Point defects in crystals that contain potassium and their gap between filled and empty levels and maximum atomic spin moment

Below are 12 point defects in crystals that contain potassium. The columns give their gap between filled and empty levels and maximum atomic spin moment. These values come from HSE06@PBE calculations in GPAW 26.7.0. A separate relaxation with PBE gave the crystal structures.

```
crystal,crystal structure,defect,gap between filled and empty levels (eV),max. spin moment of an atom (μB)
KNaBr2F8,I422,"Br vacancy, cell of 23 atoms",2.5,0.364
KAuF4,I4/mcm,"F interstitial, cell of 25 atoms",2.3,0.370
KNaSb2O6,R3,"Sb vacancy (site 1 of 2), cell of 29 atoms",1.7,0.532
KAs4ClO6,P6/mmm,"Ge-doped, cell of 36 atoms",1.6,0.200
KSbO3,R-3,"Mo-doped, cell of 40 atoms",1.4,0.669
KAlMo2O8,P-3m1,"Mo interstitial, cell of 37 atoms",1.3,1.664
KSbP2S7,C2,"P vacancy, cell of 32 atoms",1.1,0.164
KIO4,I4_1/a,"Se-doped, cell of 24 atoms",1.0,0.145
K2Te,Immm,"Sb-doped, +1% biaxial strain in the (110) plane, cell of 24 atoms",0.8,0.251
K6BiSbS8,Cm,16.7% Sr,0.7,0.132
CsK3Cl4,Pm-3m,"Cl vacancy (next to 6 K), cell of 31 atoms",0.5,0.005
K3BrCl2,P-3m1,"Br vacancy, cell of 35 atoms",0.5,0.006
```

Crystals with a larger gap between filled and empty levels mostly have a larger maximum atomic spin moment as well. This is a tendency, not a strict rule. The Br vacancy in KNaBr2F8 and the Mo interstitial in KAlMo2O8 go against this tendency. The Br vacancy in KNaBr2F8 has the larger gap between filled and empty levels, 2.5 eV against 1.3 eV. Yet its maximum atomic spin moment is smaller, 0.364 μB against 1.664 μB.